We ran LAK calculations in VASP for 13 crystals of space group Pnma that contain oxygen. The table shows the resulting band gaps. All calculations start from structures relaxed with r2SCAN. Mean atomic masses were not calculated. They were taken from the formulas.

\begin{tabular}{lrr}
\hline
crystal & band gap (eV) & mean atomic mass (u) \\
\hline
LaMnO3 & 0.00 & 48.37 \\
NaTi2O4 & 0.00 & 26.10 \\
LaCrO3 & 2.03 & 47.78 \\
Ba2CdO3 & 2.63 & 72.51 \\
Sc2O3 & 3.09 & 27.58 \\
TiO2 & 3.73 & 26.62 \\
MgGeO3 & 4.19 & 28.99 \\
Li3VO4 & 4.43 & 16.97 \\
LaLuO3 & 4.99 & 72.38 \\
Cs2PO3F & 5.12 & 51.97 \\
K2PO3F & 5.14 & 25.17 \\
LaYO3 & 5.24 & 55.16 \\
CsKPO3F & 5.30 & 38.57 \\
\hline
\end{tabular}

We see no clear pattern between mean atomic mass and band gap in this set. Compare Ba2CdO3 and LaLuO3. The mean atomic mass is almost equal (72.51 u and 72.38 u). The band gap is clearly different (2.63 eV and 4.99 eV).